For each of 10 crystals that contain palladium, Fermi velocity, formation energy and density of states near the Fermi level are given. These were obtained with rev-vdW-DF2, run in VASP.

| crystal | mean Fermi velocity (×10⁵ m/s) | formation energy (eV/atom) | DOS within 0.2 eV of the Fermi level (states/eV per atom) |
|---|---|---|---|
| LiPd2Sn (Heusler) | 8.7 | -0.651 | 0.4 |
| Ti2Pd (I4/mmm) | 4.0 | -0.458 | 0.7 |
| PdBr2 (R-3m) | 2.3 | -0.385 | 1.6 |
| InAu2Pd (Pmmm) | 6.4 | -0.272 | 0.5 |
| Cd2Pd (I4/mmm) | 9.7 | -0.262 | 0.4 |
| Nb3Pd (Cmmm) | 4.5 | -0.169 | 0.8 |
| CuPd2Sn (P-6m2) | 6.3 | -0.140 | 0.4 |
| Hg2Pd (P4/mmm) | 7.1 | -0.115 | 0.4 |
| NiPd3 (Cu3Au type) | 2.6 | 0.033 | 1.8 |
| FePd (CsCl type) | 2.7 | 0.103 | 1.5 |

A tendency is seen: as the Fermi velocity rises, the density of states near the Fermi level mostly falls. Against this trend, the density of states near the Fermi level of InAu2Pd (0.5 states/eV per atom) is higher than that of CuPd2Sn (0.4 states/eV per atom), even though the Fermi velocity of InAu2Pd (6.4 ×10⁵ m/s) is higher than that of CuPd2Sn (6.3 ×10⁵ m/s). Cd2Pd has the highest Fermi velocity in the table, at 9.7 ×10⁵ m/s. PdBr2 has the lowest, at 2.3 ×10⁵ m/s.